# Tin-doped crystals: distance to the site's neighbours, change in volume per atom and substitution energy

The table below lists distance to the site's neighbours, change in volume per atom and substitution energy for 16 tin-doped crystals, calculated with PBE in GPAW.

```
crystal   crystal structure                                                                 defect  mean distance to neighbours (Å)  change in volume (%)  substitution energy (eV)
CdPtF6                  R-3                                             Sn-doped, cell of 32 atoms                            1.992                  2.23                      −5.6
Rb2PbO3              Cmc2_1                                             Sn-doped, cell of 36 atoms                            2.079                 −1.01                      −2.2
BiFeO3                  R3c                                             Sn-doped, cell of 30 atoms                            2.096                  2.95                      −0.2
YScInN3                Imm2                                             Sn-doped, cell of 30 atoms                            2.314                 −0.17                       0.9
Zr2HfN3               P-3m1                                             Sn-doped, cell of 24 atoms                            2.368                  2.44                       6.1
SiGe                   Imm2                                             Sn-doped, cell of 32 atoms                            2.596                  1.46                       0.3
GaAlAs2               P-4m2      Sn-doped, +2% biaxial strain in the (001) plane, cell of 32 atoms                            2.682                  1.51                       1.6
BaSi2                P4_132                                             Sn-doped, cell of 24 atoms                            2.692                  2.72                       0.0
Pt3SiGe                Cmcm                                             Sn-doped, cell of 30 atoms                            2.706                  1.26                       0.2
TaAs                 I4_1md                                             Sn-doped, cell of 36 atoms                            2.738                  1.07                       2.2
BaAlGe                P-6m2  Sn-doped, +2.25% biaxial strain in the (0001) plane, cell of 24 atoms                            2.739                  0.14                       0.0
AlW2Si3                P4mm                                             Sn-doped, cell of 24 atoms                            2.773                  2.65                       1.7
Al3CuRu                I4mm                                             Sn-doped, cell of 25 atoms                            2.779                  2.50                       1.5
Al3Sb2As               P3m1                                             Sn-doped, cell of 24 atoms                            2.787                  2.01                       1.1
Ga3Te4                Fd-3m                                             Sn-doped, cell of 28 atoms                            3.060                  1.93                       0.1
GaIn2Te3              P-3m1                                             Sn-doped, cell of 24 atoms                            3.125                  2.05                       0.0
```

The change in volume per atom is largest for Sn-doped BiFeO3, with 2.95 %, and smallest for Sn-doped Rb2PbO3, with −1.01 %. Sorting by distance to the site's neighbours does not bring the changes in volume per atom into any recognisable order. Although Sn-doped Rb2PbO3 and Sn-doped BiFeO3 share nearly the same distance to the site's neighbours (2.079 Å, 2.096 Å), they differ clearly in change in volume per atom (−1.01 %, 2.95 %). The energies listed are for neutral defects, where atoms are exchanged with the pure elements.